In this example we look at 15 crystals of space group P4/nmm. For each of them the table gives the density and volume per atom, all calculated with LDA using GPAW.

| crystal | density (g/cm³) | volume per atom (Å³) |
|---|---|---|
| Cu3Mo2 | 10.08 | 12.60 |
| ScFeAsO | 6.14 | 12.95 |
| TiCu | 6.92 | 13.38 |
| AgMo | 10.78 | 15.70 |
| HfSiS | 8.32 | 15.87 |
| GaAu | 13.24 | 16.72 |
| MgAu | 10.51 | 17.48 |
| SrNiSnH | 6.12 | 18.06 |
| KLiS | 2.17 | 19.90 |
| BaZnAsF | 6.14 | 20.06 |
| YTiGa | 5.65 | 20.23 |
| BaCdSbF | 6.75 | 24.02 |
| CuI | 6.54 | 24.19 |
| LaAgPb2 | 10.64 | 25.81 |
| SnPbSe2 | 7.61 | 26.38 |

If we compare the volume per atom with the density, no clear pattern appears in these data. Density depends on just two quantities: the mean atomic mass and the volume per atom. Dividing the first, in u, by the second, in Å³, and multiplying by 1.6605 gives the density in g/cm³. Reading down the column, we find that the volume per atom is largest for SnPbSe2, at 26.38 Å³, and smallest for Cu3Mo2, at 12.60 Å³.